For 13 crystals of three elements, the mean nearest-neighbour distance and density come from calculations with PBE in VASP. The table collects them. The mean atomic mass is not a result of the calculations. It follows from the formula.

| crystal | structure | mean atomic mass (u) | mean nearest-neighbour distance (Å) | density (g/cm³) |
|---|---|---|---|---|
| MgGeO3 | R-3 | 28.99 | 1.9200 | 4.78 |
| TiCo6Mo | P4/mmm | 62.18 | 2.5145 | 9.04 |
| Zn4As2S | P4/mmm | 63.35 | 2.5752 | 5.29 |
| Zr4C3N | R-3m | 51.87 | 2.3185 | 6.70 |
| HgPbTe2 | R-3m | 165.75 | 3.1484 | 8.58 |
| LiFeAs | P4/nmm | 45.90 | 2.4613 | 5.23 |
| La6AlAs | P4/mmm | 116.92 | 3.4541 | 6.50 |
| Fe2CoO4 | F-43m | 33.52 | 1.9384 | 5.30 |
| Si5GeN8 | Pm | 23.22 | 1.7495 | 3.52 |
| MgSeO | R3 | 39.76 | 1.9976 | 4.34 |
| CrMoO6 | Pmm2 | 30.49 | 1.7291 | 3.31 |
| In2Cu2Bi | P3m1 | 113.14 | 2.7739 | 8.51 |
| MnAg2Sn | Heusler | 97.35 | 2.9008 | 8.60 |

As a tendency, the mean atomic mass is higher in crystals whose mean nearest-neighbour distance is larger. An exception to the trend: MgGeO3 has a larger mean nearest-neighbour distance than CrMoO6 (1.9200 Å against 1.7291 Å), but a lower mean atomic mass (28.99 u against 30.49 u).